This table covers 10 crystals that contain molybdenum. It gives their density and volume per atom, calculated with PBE. The program was VASP. The mass column needs no calculation. The formula fixes it.

```
crystal             density (g/cm³)  mean atomic mass (u)  volume per atom (Å³)
Na3Mo (Im-3m)                  2.08                  41.2                  32.8
Hf2Mo (R-3m)                  12.29                 151.0                  20.4
MoSi5 (R-3m)                   3.22                  39.4                  20.3
ZrMoGe4 (P-6m2)                7.30                  79.6                  18.1
W3Mo2 (P-6m2)                 13.65                 148.7                  18.1
Mo3S (Cu3Au type)              8.81                  80.0                  15.1
MoSi7 (Fm-3m)                  4.35                  36.6                  13.9
Cu3Mo (Cu3Au type)             8.92                  71.6                  13.3
Mo2H5 (F-43m)                  6.63                  28.1                   7.0
MoH3 (Pmm2)                    6.69                  24.7                   6.1
```

As a rule, the mean atomic mass is higher where the density is higher. The rule is not strict. Not every pair fits. For MoH3 the density is 6.69 g/cm³ and the mean atomic mass is 24.7 u. For Na3Mo they are 2.08 g/cm³ and 41.2 u. The mean atomic mass of MoH3 is lower, although its density is higher. Why is Na3Mo less dense than MoH3 despite its heavier atoms? The volume per atom of Na3Mo is 32.8 Å³. For MoH3 it is 6.1 Å³. Density equals mean atomic mass divided by volume per atom, and the volume difference outweighs the mass difference. Mo2H5 and MoSi5 form a further exception. With 6.63 g/cm³, Mo2H5 has a higher density than MoSi5 with 3.22 g/cm³. But the mean atomic mass of Mo2H5 is lower: 28.1 u for Mo2H5, 39.4 u for MoSi5. MoSi5 has heavier atoms than Mo2H5. Still, MoSi5 is the less dense crystal. Its atoms take up more room: 20.3 Å³ against 7.0 Å³. That explains the result fully.